**Computed degree of spin polarisation near the Fermi level and volume per atom of selected crystals that contain iron**

Listed below are the calculated degree of spin polarisation near the Fermi level and volume per atom of 17 crystals that contain iron. The calculations were done with PBEsol in GPAW.

```
crystal	structure	degree of spin polarisation (%)	volume per atom (Å³)
Hf2FePt3	R-3m	60.27	16.213
TiFe3N	Pm-3m	31.95	10.280
FeNi	I4_1/amd	64.73	10.925
MnInFeCo	F-43m	22.47	12.984
MnFe2PdPt2	P4/mmm	31.08	13.697
FeCu	R-3m	39.57	11.328
Fe2NiPt5	I4/mmm	51.85	13.873
FeMo2	CdI2 type	19.70	14.068
Fe2CoPd	Cmcm	56.74	12.212
Fe4Co5Ni	Cmmm	63.12	10.945
AlFe	P2_13	35.69	12.444
CrFeAs2	P-3m1	37.52	14.389
Fe4CoPd	Pm	38.08	11.934
ZrFe2Sn2	I4/mmm	45.22	18.120
Fe2CoRh	Cmmm	64.91	12.114
MnFeMo4B4	P4/m	14.90	10.284
Fe2N	P-31m	52.20	9.099
```

Of all entries, Fe2CoRh shows the highest degree of spin polarisation near the Fermi level, at 64.91 %, while MnFeMo4B4 shows the lowest degree of spin polarisation near the Fermi level, at 14.90 %. We find no clear connection between the volume per atom and the degree of spin polarisation near the Fermi level for these crystals. The mean degree of spin polarisation near the Fermi level is 22.82 % for the 3 crystals that contain manganese and 47.25 % for all other entries.